Table of mean nearest-neighbour distance, lattice parameter c and density for crystals of space group Cmmm that contain platinum

For 6 crystals of space group Cmmm that contain platinum, the mean nearest-neighbour distance, lattice parameter c and density were calculated with LDA, using SIESTA, and are given in the following table. Mean atomic masses are included for reference. They are fixed by the formula and are not calculated quantities.

\begin{tabular}{lrrrr}
\hline
crystal & mean nearest-neighbour distance (Å) & mean atomic mass (u) & c (Å) & density (g/cm³) \\
\hline
CoPt3O6 & 1.992 & 74.0 & 3.137 & 11.45 \\
CoNiPt2 & 2.580 & 126.9 & 2.659 & 16.88 \\
Ni2Pt3Si3Ge2 & 2.409 & 93.2 & 2.683 & 10.87 \\
FeNiPt2 & 2.596 & 126.2 & 2.674 & 16.46 \\
AuPt3 & 2.771 & 195.6 & 2.771 & 21.34 \\
Al4Co2PtRu & 2.489 & 65.2 & 2.973 & 8.90 \\
\hline
\end{tabular}

The highest density in the table belongs to AuPt3, with 21.34 g/cm³, and the lowest to Al4Co2PtRu, with 8.90 g/cm³. Crystals with a higher mean atomic mass tend to have a higher density as well. Of Ni2Pt3Si3Ge2 and CoPt3O6, it is Ni2Pt3Si3Ge2 that has the higher mean atomic mass (93.2 u, against 74.0 u for CoPt3O6). Its density, however, is lower: 10.87 g/cm³ against 11.45 g/cm³. Density equals mean atomic mass over volume per atom. The volume per atom is 14.235 Å³ for Ni2Pt3Si3Ge2 and 10.730 Å³ for CoPt3O6, and the larger volume of Ni2Pt3Si3Ge2 more than compensates for its heavier atoms. That is why Ni2Pt3Si3Ge2 is the less dense crystal.